The table lists the band gaps of 19 crystals that contain chlorine, calculated with HSE06 in VASP 6.6.1. All calculations start from structures relaxed with PBE+D3(BJ). Unlike the other columns, the mean atomic mass needs no calculation and follows from the formula.

```
crystal             mean atomic mass (u)  band gap (eV)
CaCl2 (R-3m)                       36.99            6.7
TiCl4 (C2/c)                       37.93            3.6
AlCuCl4 (Cmmm)                     38.72            2.9
ScGaCl6 (R3)                       40.92            4.7
YScCl6 (R3)                        43.32            5.5
NbCl5 (P2_1/c)                     45.03            3.3
ZnCl2 (Ibam)                       45.43            5.6
InClO (Pmmn)                       55.42            3.9
CdCl2 (R-3m)                       61.10            4.8
SnPbCl6 (R3)                       67.33            3.7
BaCl2 (CdI2 type)                  69.41            6.3
AgBiCl4 (C2/m)                     76.44            2.9
Cd2AsCl (R3m)                      83.80            0.0
BiSCl (Pnma)                       92.16            2.5
Bi2S2BrCl (Pmn2_1)                 99.57            2.6
Bi4S4Br3Cl (Pm)                   103.28            2.6
Bi2PICl2 (Pmn2_1)                 107.79            1.5
AuCl (I4_1/amd)                   116.21            2.3
Hg2PCl (P3m1)                     116.90            0.0
```

The band gap mostly runs against the mean atomic mass. A crystal whose mean atomic mass is higher usually has a smaller band gap. An exception appears with BaCl2, whose mean atomic mass of 69.41 u exceeds that of AlCuCl4 (38.72 u). Its band gap, 6.3 eV, is nevertheless larger than that of AlCuCl4, 2.9 eV.